Point defects in crystals that contain oxygen, calculated gap between filled and empty levels and maximum atomic spin moment

The table below lists the gap between filled and empty levels and maximum atomic spin moment of 11 point defects in crystals that contain oxygen, calculated with r2SCAN+rVV10 in the unnamed plane-wave code. The structures used here had been relaxed beforehand with r2SCAN.

\begin{tabular}{lrrrr}
\hline
crystal & crystal structure & defect & gap between filled and empty levels (eV) & max. spin moment of an atom (μB) \\
\hline
Sc3GaO6 & R-3 & Pb-doped, cell of 40 atoms & 0.4 & 0.169 \\
Ba2CoO4 & Pnma & Fe-doped, cell of 28 atoms & 0.4 & 2.908 \\
ZrHf3O8 & P-42m & Y-doped, cell of 48 atoms & 0.0 & 0.044 \\
CrReO4 & P-43m & 3.12\% N & 0.0 & 3.214 \\
Sc2AlInO6 & R3 & Pb-doped, cell of 40 atoms & 0.4 & 0.144 \\
Mg2ZnO3 & P2/m & Au-doped, cell of 48 atoms & 0.5 & 0.447 \\
AlHO2 & Pa-3 & F-doped, cell of 32 atoms & 0.7 & 0.118 \\
MgTi2O5 & Cmcm & Cu-doped, cell of 48 atoms & 1.3 & 0.696 \\
Na2NiO2 & Immm & Ga-doped, cell of 35 atoms & 0.2 & 0.511 \\
KPd2O3 & R-3m & Ba-doped, cell of 48 atoms & 0.0 & 0.501 \\
LiNbO3 & R3c & Lu-doped, cell of 40 atoms & 0.6 & 0.735 \\
\hline
\end{tabular}

We found no clear connection between the gap between filled and empty levels and the maximum atomic spin moment of these crystals.